**Bulk modulus and elastic constant C13 across crystals of two elements**

The table lists bulk modulus and elastic constant C13 for 17 crystals of two elements. All values were calculated with PET-OMAD-S in UPET.

```
crystal  structure  bulk modulus (GPa)  C13 (GPa)
VRh8        I4/mmm               272.8      193.9
WSi2        P6_222               215.1      142.1
MoSi2       P6_222               201.5      129.3
AgMo3       P4/mmm               198.9      180.9
SiC           R-3m               195.7       38.1
GaN       wurtzite               182.2       86.6
Nb2Mo       I4/mmm               179.7      124.0
Pt2Sb3    P6_3/mmc               115.1       86.3
NbAl5         R-3c               100.9       62.7
Si3Ge         P3m1                82.1       37.8
Al7Sn       P4/mmm                70.7       61.9
Al2In       I4/mmm                56.9       47.5
GeTe           R3m                40.0       27.5
SrGa2       P6/mmm                39.7       22.6
BaCl2        P-62m                36.6       25.3
Na3As     P6_3/mmc                22.5        5.9
KC        I4_1/acd                19.7       11.8
```

The highest bulk modulus in the table belongs to VRh8. The lowest belongs to KC. There is a tendency here. A higher bulk modulus mostly means a higher elastic constant C13.

SiC and Pt2Sb3 are one exception. The bulk modulus of SiC is higher (195.7 GPa against 115.1 GPa). But its elastic constant C13 is lower (38.1 GPa against 86.3 GPa). The bulk modulus of AgMo3 is 198.9 GPa. For SiC, it is 195.7 GPa, nearly the same. But the elastic constant C13 values are 180.9 GPa and 38.1 GPa.